Minimum optical phonon frequency and mean nearest-neighbour distance for crystals that contain hafnium

Below are the minimum optical phonon frequency and mean nearest-neighbour distance of 7 crystals that contain hafnium, each obtained from a PET-MAD-S 1.6 calculation in UPET.

| crystal | structure | min. optical phonon at Γ (cm⁻¹) | mean nearest-neighbour distance (Å) |
|---|---|---|---|
| Hf3TiVN5 | Imm2 | -38.5 | 2.177 |
| ZrHfO4 | P2/c | 110.1 | 2.065 |
| HfTi2NbSi4 | Pmm2 | -51.9 | 2.597 |
| ZrHfSiGe | Pmm2 | -102.1 | 2.720 |
| Zr3Hf4C3N4 | I4mm | 64.9 | 2.280 |
| Hf3Nb2C5 | I4/mmm | 86.5 | 2.260 |
| Zr2Hf2PC3 | R-3m | 83.4 | 2.347 |

Of all entries, ZrHfO4 shows the highest minimum optical phonon frequency (110.1 cm⁻¹) and ZrHfSiGe the lowest minimum optical phonon frequency (-102.1 cm⁻¹). A larger mean nearest-neighbour distance mostly goes with a lower minimum optical phonon frequency in this table.

Compare Zr2Hf2PC3 and Hf3TiVN5: mean nearest-neighbour distance 2.347 Å against 2.177 Å, minimum optical phonon frequency 83.4 cm⁻¹ against -38.5 cm⁻¹. Despite the larger mean nearest-neighbour distance, Zr2Hf2PC3 has the higher minimum optical phonon frequency. Of the listed crystals, 3 contain carbon. Their mean minimum optical phonon frequency is 78.3 cm⁻¹, against -20.6 cm⁻¹ for the remainder.

Negative entries in the phonon table denote imaginary frequencies. A structure with such a mode is not stable in this form.